Calculated values: defect formation energy and gap between filled and empty levels of point defects in crystals that contain tellurium

We calculated the defect formation energy and gap between filled and empty levels of 10 point defects in crystals that contain tellurium with PBEsol in Quantum ESPRESSO. The table collects the results.

| crystal | crystal structure | defect | defect formation energy (eV) | gap between filled and empty levels (eV) |
|---|---|---|---|---|
| Na2Te | antifluorite | Li interstitial, cell of 25 atoms | 0.7 | 0.000 |
| Bi3SbTe6 | – | Te vacancy (site 1 of 6), sheet, cell of 19 atoms | 1.3 | 0.539 |
| CdHg2Te3 | P3m1 | Te vacancy (next to 1 Cd and 3 Hg), cell of 23 atoms | 1.4 | 0.297 |
| Cd3TeSeS | P3m1 | Cd interstitial, −1.5% biaxial strain in the (0001) plane, cell of 25 atoms | 1.8 | 0.000 |
| TeSe5 | C2 | Te interstitial, cell of 37 atoms | 2.0 | 0.152 |
| Cd3HgTe2Se2 | P3m1 | Cd vacancy (site 3 of 3), cell of 31 atoms | 2.4 | 0.000 |
| MgZn2Te3 | P-4m2 | Zn vacancy (site 1 of 2), cell of 23 atoms | 2.5 | 0.000 |
| Mg6Te4SeS | C2/m | Te vacancy (site 2 of 2), cell of 35 atoms | 2.8 | 0.392 |
| Zn3Te2S | P3m1 | Te vacancy (site 2 of 4), cell of 35 atoms | 2.9 | 0.216 |
| AlInTeC | R3m | Al vacancy, cell of 27 atoms | 3.0 | 0.000 |

The data show no clear connection between the gap between filled and empty levels and the defect formation energy. All defects are neutral. Their energies are given for exchange of atoms with the pure elements.